Calculated band gap on the k-point mesh and maximum atomic spin moment of crystals of space group C2/m

This table gives calculated values of band gap on the k-point mesh and maximum atomic spin moment for 14 crystals of space group C2/m. The calculations were done with r2SCAN in VASP 6.6.1. A separate method, PBE+U, was used to relax the crystal structures before these calculations were run. Zero stands for any gap under 0.1 eV.

| crystal | gap on the k-point mesh (eV) | max. spin moment of an atom (μB) |
|---|---|---|
| KLa2VO6 | 2.5 | 0.0 |
| Ti2V2Sb2O11 | 0.0 | 1.1 |
| Ba2CaV3O9 | 0.2 | 1.1 |
| V7HgO12 | 0.0 | 1.9 |
| LiTi2VF11 | 0.3 | 2.4 |
| KLiCoO2 | 1.6 | 2.5 |
| CoHg4O5 | 0.0 | 2.7 |
| Na2Zr2MnF14 | 0.0 | 3.3 |
| K2Ta4Cr2O13 | 0.5 | 3.7 |
| Fe2Co3O5 | 0.0 | 3.8 |
| LiFeSe2O8 | 1.4 | 4.2 |
| RbNa7Mn2O6 | 0.3 | 4.3 |
| Sr2MnSeO6 | 0.2 | 4.3 |
| Mn3FeNi3O8 | 0.0 | 4.4 |

The maximum atomic spin moment ranges from 0.0 μB for KLa2VO6 up to 4.4 μB for Mn3FeNi3O8. In this table, the maximum atomic spin moment and the band gap on the k-point mesh show no clear relation to each other. Among the crystals in the table, 5 contain vanadium. Their mean maximum atomic spin moment is 1.3 μB, whereas the mean for the others is 3.7 μB.